In this table you will find 8 crystals of space group C2/m that contain nickel. I computed their volume per atom and density with r2SCAN, running GPAW 26.7.0. One column differs from the others: the mean atomic mass is given by the formula, not by the calculations.

```
crystal	mean atomic mass (u)	volume per atom (Å³)	density (g/cm³)
TiAl6Ni	34	14.81	3.76
Al2Ni	38	13.29	4.69
Al4NiCu	38	13.66	4.66
Al3Ni2Cu3	49	12.28	6.57
Ni2Cu3	62	11.05	9.26
NiCu5	63	11.33	9.19
Al3NiPtRu	73	13.20	9.14
Ba2Ni5Ge4	78	19.19	6.75
```

On the whole, crystals with a larger volume per atom have a lower density, though the rule is not strict. Not every pair fits. For Ba2Ni5Ge4 and Al2Ni the volume per atom is 19.19 Å³ and 13.29 Å³, the density 6.75 g/cm³ and 4.69 g/cm³, so Ba2Ni5Ge4 has the higher density in spite of its larger volume per atom. Density is mass over volume per atom, so Ba2Ni5Ge4 can be denser than Al2Ni with more room per atom only because its atoms are heavier, at 78 u against 38 u. With 13.29 Å³ and 13.20 Å³, Al2Ni and Al3NiPtRu are almost equal in volume per atom. Their density, however, is 4.69 g/cm³ and 9.14 g/cm³.